# Calculated band gap, effective electron mass and density of crystals that contain sulfur

The 9 crystals that contain sulfur in the table below were calculated with PBE in VASP, and for each we give the band gap, effective electron mass and density.

```
crystal	structure	band gap (eV)	electron mass (mₑ)	density (g/cm³)
Zn3TeSeS	P3m1	0.33	0.097	4.947
Zn5Se2S3	Cm	1.54	0.134	4.488
Sb4Te3S3	C2/m	0.33	0.163	5.194
ZnPb4Se4S	I4mm	0.44	0.227	7.356
ZnCd5S6	C2/m	0.56	0.369	5.522
KNaH2S2	Pm	2.89	0.387	1.638
Ta2S5	Pbam	0.54	0.391	4.510
SnS2	Fd-3m	1.20	0.443	4.144
CaSc2S4	spinel	1.96	0.647	2.541
```

The density and the band gap largely run against each other here: a higher density usually comes with a smaller band gap. ZnCd5S6 and Zn3TeSeS run against this pattern. ZnCd5S6 has the higher density (5.522 g/cm³ vs. 4.947 g/cm³), and still its band gap, 0.56 eV, is larger than the 0.33 eV found for Zn3TeSeS.

The densities here are likely slightly too low, since PBE usually gives volumes a little larger than measured.